A table of formation energy and minimum direct gap for crystals that contain magnesium

What follows is a table of 9 crystals that contain magnesium together with their formation energy and minimum direct gap. The values are not measured but calculated, using PBEsol as implemented in Quantum ESPRESSO. The column of mean atomic masses is derived from the formulae and does not depend on the calculations.

\begin{tabular}{lrrr}
\hline
crystal & formation energy (eV/atom) & minimum direct gap (eV) & mean atomic mass (u) \\
\hline
Mg2SiO4 (Pnma) & -2.910 & 4.735 & 20 \\
Mg3H2Cl4 (I4/mmm) & -1.213 & 3.735 & 24 \\
MgSc2Al2CdO8 (Pm) & -2.903 & 3.129 & 29 \\
Mg3ZnS4 (P4/mmm) & -1.254 & 1.628 & 33 \\
BaMg2O3 (Immm) & -2.678 & 3.296 & 39 \\
BaMgZrHfO6 (Pmmm) & -3.031 & 2.093 & 53 \\
MgZn3Cd3Se7 (R3m) & -0.673 & 0.751 & 79 \\
MgHgSe2 (P6\_3mc) & -0.687 & 0.190 & 96 \\
MgHg2PbTe4 (R3m) & -0.269 & 0.217 & 143 \\
\hline
\end{tabular}

The largest minimum direct gap in the table belongs to Mg2SiO4 and the smallest to MgHgSe2, the two values being 4.735 eV and 0.190 eV. A tendency can be seen between the two properties, in that a larger minimum direct gap usually comes with a lower mean atomic mass. Compare BaMg2O3 and MgSc2Al2CdO8. Although the minimum direct gap of BaMg2O3 is larger (3.296 eV against 3.129 eV), its mean atomic mass (39 u) is higher than the 29 u of MgSc2Al2CdO8. Among the 4 crystals that contain oxygen, the minimum direct gap is 3.313 eV on average, while the remaining crystals give a mean of 1.304 eV.